The table lists 9 crystals of three elements with their volume per atom, maximum zone-centre phonon frequency without LO shift and minimum optical phonon frequency. We calculate all values with SevenNet-l3i5 in SevenNet.

| crystal | volume per atom (Å³) | max. phonon at Γ, no LO shift (cm⁻¹) | min. optical phonon at Γ (cm⁻¹) |
|---|---|---|---|
| SrCd2Sb2 (P-3m1) | 31.6 | 113.5 | 38.1 |
| Hf3SnS8 (P-4m2) | 21.0 | 353.5 | -28.5 |
| NaZnAs (P4/nmm) | 20.9 | 181.6 | 74.6 |
| BaZrO3 (cubic perovskite) | 15.4 | 471.8 | 82.3 |
| TiWO5 (Amm2) | 13.4 | 845.1 | -382.6 |
| KTaO3 (cubic perovskite) | 13.1 | 508.1 | -59.7 |
| LaPO4 (Cmcm) | 12.0 | 1059.2 | -592.4 |
| NiRh2O4 (spinel) | 11.4 | 602.9 | 97.7 |
| SrSiB12 (P4/mmm) | 10.3 | 1230.7 | -258.9 |

At the top of the maximum zone-centre phonon frequency without LO shift scale stands SrSiB12, with 1230.7 cm⁻¹. At the bottom stands SrCd2Sb2, with 113.5 cm⁻¹. As a rule, a higher maximum zone-centre phonon frequency without LO shift comes with a smaller volume per atom. The rule is a tendency, not a law. An exception is Hf3SnS8 against NaZnAs: Hf3SnS8 has the higher maximum zone-centre phonon frequency without LO shift of the two (353.5 cm⁻¹ against 181.6 cm⁻¹), yet its volume per atom of 21.0 Å³ is larger than that of NaZnAs (20.9 Å³). Look for negative values in the phonon frequencies. Each one stands for an imaginary frequency, and any imaginary frequency tells us the structure is unstable in this form.